This table gives the density of states near the Fermi level and work function of 9 films with (110) faces that contain tungsten. All values were calculated with PBEsol using CP2K 2026.2.

```json
[
  {"crystal": "Au2W3(110)", "crystal structure": "–", "film": "11 Å, Au at the surface", "DOS within 0.2 eV of the Fermi level (states/eV per atom)": 0.724, "work function (eV)": 5.3},
  {"crystal": "V3W2(110)", "crystal structure": "–", "film": "11 Å, W at the surface", "DOS within 0.2 eV of the Fermi level (states/eV per atom)": 1.010, "work function (eV)": 5.2},
  {"crystal": "W(110)", "crystal structure": "–", "film": "11 Å, W at the surface", "DOS within 0.2 eV of the Fermi level (states/eV per atom)": 0.684, "work function (eV)": 5.0},
  {"crystal": "Re2W5(110)", "crystal structure": "C2/m", "film": "8.6 Å", "DOS within 0.2 eV of the Fermi level (states/eV per atom)": 0.868, "work function (eV)": 4.8},
  {"crystal": "TaW3(110)", "crystal structure": "Fm-3m", "film": "9.0 Å", "DOS within 0.2 eV of the Fermi level (states/eV per atom)": 0.722, "work function (eV)": 4.8},
  {"crystal": "WMo2(110)", "crystal structure": "I4/mmm", "film": "8.9 Å", "DOS within 0.2 eV of the Fermi level (states/eV per atom)": 0.807, "work function (eV)": 4.7},
  {"crystal": "Ti2W3(110)", "crystal structure": "–", "film": "11 Å, Ti at the surface", "DOS within 0.2 eV of the Fermi level (states/eV per atom)": 1.262, "work function (eV)": 4.6},
  {"crystal": "WSi2(110)", "crystal structure": "I4/mmm", "film": "9.1 Å", "DOS within 0.2 eV of the Fermi level (states/eV per atom)": 0.473, "work function (eV)": 4.5},
  {"crystal": "W3Mo2(110)", "crystal structure": "–", "film": "11 Å, Mo at the surface", "DOS within 0.2 eV of the Fermi level (states/eV per atom)": 0.758, "work function (eV)": 4.1}
]
```

Within this set, the density of states near the Fermi level and the work function vary without any evident connection.